Crystals of two elements: mean nearest-neighbour distance, Fermi velocity and density of states near the Fermi level

I ran r2SCAN+D4 calculations in VASP 6.6.1 on 10 crystals of two elements to get their mean nearest-neighbour distance, Fermi velocity and density of states near the Fermi level. The table gives the results.

| crystal | mean nearest-neighbour distance (Å) | mean Fermi velocity (×10⁵ m/s) | DOS within 0.2 eV of the Fermi level (states/eV per atom) |
|---|---|---|---|
| SiC (Pmma) | 1.757 | 8.59 | 0.2 |
| SiC (WC type) | 2.076 | 11.36 | 0.3 |
| Al3Cu (C2/m) | 2.650 | 11.42 | 0.3 |
| LaC2 (I4/mmm) | 1.738 | 7.58 | 0.3 |
| AuSb2 (fluorite) | 2.947 | 11.26 | 0.3 |
| AlSb (R-3m) | 2.797 | 10.91 | 0.4 |
| CaTl (CsCl type) | 3.334 | 10.03 | 0.4 |
| CaCd (CsCl type) | 3.294 | 7.90 | 0.6 |
| SrMg (CsCl type) | 3.624 | 5.21 | 0.9 |
| TmAs (rock salt) | 2.883 | 1.21 | 2.5 |

As a rule, a higher density of states near the Fermi level goes with a larger mean nearest-neighbour distance in this table. Compare TmAs with CaTl: the first has the higher density of states near the Fermi level (2.5 states/eV per atom against 0.4 states/eV per atom) and still the smaller mean nearest-neighbour distance (2.883 Å against 3.334 Å). The highest density of states near the Fermi level here belongs to TmAs, at 2.5 states/eV per atom. At the other end is SiC (Pmma), with 0.2 states/eV per atom.